A table of density of states near the Fermi level and maximum atomic spin moment for point defects in crystals that contain oxygen

We look at 6 point defects in crystals that contain oxygen in this table. The columns hold the density of states near the Fermi level and maximum atomic spin moment. Every value was calculated with the unnamed plane-wave code using r2SCAN. A note on structures. These were relaxed with LDA before the calculations here.

| crystal | crystal structure | defect | DOS within 0.4 eV of the Fermi level (states/eV per atom) | max. spin moment of an atom (μB) |
|---|---|---|---|---|
| CoO | R-3m | O interstitial, cell of 29 atoms | 0.454 | 2.40 |
| Nb2VWO8 | P2/m | Se-doped, cell of 24 atoms | 0.361 | 1.31 |
| CrPdO2 | C2/m | B interstitial, cell of 33 atoms | 0.251 | 2.24 |
| BaSrNb2O6 | Fm-3m | Fe-doped, cell of 30 atoms | 0.221 | 3.59 |
| Zn3CuO4 | C2/m | 8.33% Fe | 0.137 | 3.74 |
| TiVO4 | Cmmm | O interstitial, cell of 25 atoms | 0.114 | 0.63 |

Start with the extremes. Zn3CuO4 with 8.33% Fe has the largest maximum atomic spin moment in the table, at 3.74 μB. The O interstitial in TiVO4 has the smallest, at 0.63 μB. In this table, knowing the density of states near the Fermi level of a crystal tells you little about its maximum atomic spin moment. The two are not clearly linked.